Here we collect the minimum direct gap and effective electron mass of 9 crystals of three elements. The values come from calculations with TASK, run in VASP 6.6.1. The crystal structures had been relaxed with HSE06+D3 before these calculations. The formula alone gives the mean atomic mass. No calculation is needed for it.

| crystal | structure | minimum direct gap (eV) | mean atomic mass (u) | electron mass (mₑ) |
|---|---|---|---|---|
| Bi4Sb2Se3 | P-3m1 | 0.96 | 146 | 0.12 |
| Bi4P2Se3 | P-3m1 | 1.05 | 126 | 0.16 |
| In2TeSe | P-3m1 | 1.32 | 109 | 0.17 |
| La2Te2S | R-3m | 2.20 | 113 | 0.69 |
| H7C11N | P2_1/c | 2.66 | 8 | 1.83 |
| GaBN2 | P-6m2 | 2.84 | 27 | 0.87 |
| AsOF | Cc | 5.63 | 37 | 1.02 |
| ZnH6C2 | P2_1/c | 6.34 | 11 | 1.19 |
| H3CF | P2_1/c | 9.82 | 7 | 1.21 |

The mean atomic mass tends to fall as the effective electron mass rises. When the effective electron mass is larger, the mean atomic mass is mostly lower. La2Te2S and In2TeSe break the pattern. The effective electron mass is 0.69 mₑ for La2Te2S and 0.17 mₑ for In2TeSe. The mean atomic mass is 113 u for La2Te2S and 109 u for In2TeSe, so that of La2Te2S is higher. The 3 crystals that contain selenium have a mean effective electron mass of 0.15 mₑ. The others have a mean of 1.14 mₑ.